The density of states near the Fermi level and elastic constant C44 of crystals that contain titanium

In the following table you will find 14 crystals that contain titanium together with their density of states near the Fermi level and elastic constant C44. All of these numbers were calculated with LDA in the unnamed plane-wave code.

| crystal | structure | DOS within 0.2 eV of the Fermi level (states/eV per atom) | C44 (GPa) |
|---|---|---|---|
| TiTaNbC3 | P3m1 | 0.3 | 252.70 |
| TiN | rock salt | 0.4 | 177.72 |
| TiPt3 | Cu3Au type | 0.4 | 162.48 |
| Ti3InN4 | Pm-3m | 0.5 | 146.18 |
| TiNi5 | F-43m | 1.0 | 124.25 |
| Ba2TiRuO6 | P4/mmm | 0.4 | 116.93 |
| TiCoNiSi6 | I4mm | 0.3 | 115.79 |
| BaLaTi2O6 | Fm-3m | 0.2 | 103.30 |
| Sr2TiNbO6 | P4/mmm | 0.2 | 89.71 |
| TiRuPb2O6 | P4/mmm | 0.4 | 81.73 |
| Ca2TiRuO6 | P4/mmm | 0.3 | 66.78 |
| Sr2TiBiO6 | P4/mmm | 0.1 | 56.93 |
| TiCu | WC type | 1.0 | 48.57 |
| Ti2AlMo | Heusler | 0.7 | 48.37 |

Knowing the elastic constant C44 of a crystal in this table tells me little about its density of states near the Fermi level. The highest elastic constant C44 in the table belongs to TiTaNbC3, at 252.70 GPa, and the lowest to Ti2AlMo, at 48.37 GPa.